## Results for crystals of two elements: elastic constant C33 and basal-plane lattice thermal conductivity at 300 K

The table lists the elastic constant C33 and basal-plane lattice thermal conductivity at 300 K of 11 crystals of two elements, calculated with PET-OMat-S+D3(BJ) in UPET.

<table>
<tr><th>crystal</th><th>C33 (GPa)</th><th>basal-plane lattice thermal conductivity at 300 K (W/(m K))</th></tr>
<tr><td>SnO2 (rutile)</td><td>379.45</td><td>31.33</td></tr>
<tr><td>AlN (wurtzite)</td><td>369.04</td><td>329.26</td></tr>
<tr><td>ZnO (wurtzite)</td><td>207.65</td><td>43.44</td></tr>
<tr><td>InN (wurtzite)</td><td>205.09</td><td>107.10</td></tr>
<tr><td>MoSe2 (P6_3/mmc)</td><td>60.13</td><td>43.03</td></tr>
<tr><td>WS2 (P6_3/mmc)</td><td>60.11</td><td>189.60</td></tr>
<tr><td>WSe2 (P6_3/mmc)</td><td>59.38</td><td>50.42</td></tr>
<tr><td>ZrS2 (CdI2 type)</td><td>52.85</td><td>14.53</td></tr>
<tr><td>HfS2 (CdI2 type)</td><td>51.52</td><td>15.27</td></tr>
<tr><td>InSe (P-6m2)</td><td>40.76</td><td>9.63</td></tr>
<tr><td>InSe (R3m)</td><td>37.18</td><td>9.30</td></tr>
</table>

In the table, InSe (R3m) has the lowest elastic constant C33, 37.18 GPa, and SnO2 the highest, 379.45 GPa. Where the elastic constant C33 is higher, the basal-plane lattice thermal conductivity at 300 K is usually higher too.

Compare SnO2 and WS2: elastic constant C33 379.45 GPa and 60.11 GPa, basal-plane lattice thermal conductivity at 300 K 31.33 W/(m K) and 189.60 W/(m K). Despite the higher elastic constant C33, SnO2 has the lower basal-plane lattice thermal conductivity at 300 K. A similar elastic constant C33 does not imply a similar basal-plane lattice thermal conductivity at 300 K: WS2 has 60.11 GPa and 189.60 W/(m K), WSe2 has 59.38 GPa and 50.42 W/(m K).